Values of defect formation energy and outward shift of the neighbours for point defects in crystals that contain cadmium

Calculations with PBEsol in GPAW gave defect formation energy and outward shift of the neighbours for 11 point defects in crystals that contain cadmium. The table collects the results.

| crystal | crystal structure | defect | defect formation energy (eV) | mean outward shift of neighbours (Å) |
|---|---|---|---|---|
| Zn2CdHgS4 | P3m1 | Zn-on-Cd antisite, cell of 32 atoms | -0.42 | -0.1 |
| In2CdO4 | spinel | In-on-Cd antisite, cell of 28 atoms | -0.42 | -0.1 |
| Cd2SeS | R-3m | Se-on-S antisite, cell of 28 atoms | 0.18 | 0.1 |
| HgCdSe2 | P-4m2 | Hg-on-Cd antisite, cell of 32 atoms | 0.66 | 0.0 |
| In2CdSe4 | I-4 | In-on-Cd antisite, cell of 35 atoms | 0.72 | 0.0 |
| ZnCdO2 | P3m1 | Cd-on-Zn antisite (site 3 of 3), cell of 36 atoms | 0.77 | 0.2 |
| CdSe2 | Pa-3 | Se-on-Cd antisite, cell of 24 atoms | 1.69 | 0.0 |
| CdZnS2 | P3m1 | Cd vacancy (site 3 of 3), cell of 35 atoms | 3.67 | -0.2 |
| Zn5CdS6 | P3m1 | Zn vacancy (site 1 of 5), cell of 35 atoms | 4.15 | -0.1 |
| MgZnCd2O4 | P3m1 | O vacancy (next to 1 Cd and 3 Mg), cell of 31 atoms | 4.36 | 0.0 |
| MgCdF4 | Cmmm | F vacancy (4-fold site), +1.5% biaxial strain in the (010) plane, cell of 23 atoms | 5.20 | 0.1 |

Sorting the table by the outward shift of the neighbours does not bring the defect formation energies into any clear order. Defect energies are given for neutral defects. The reference for exchanged atoms is the pure elements.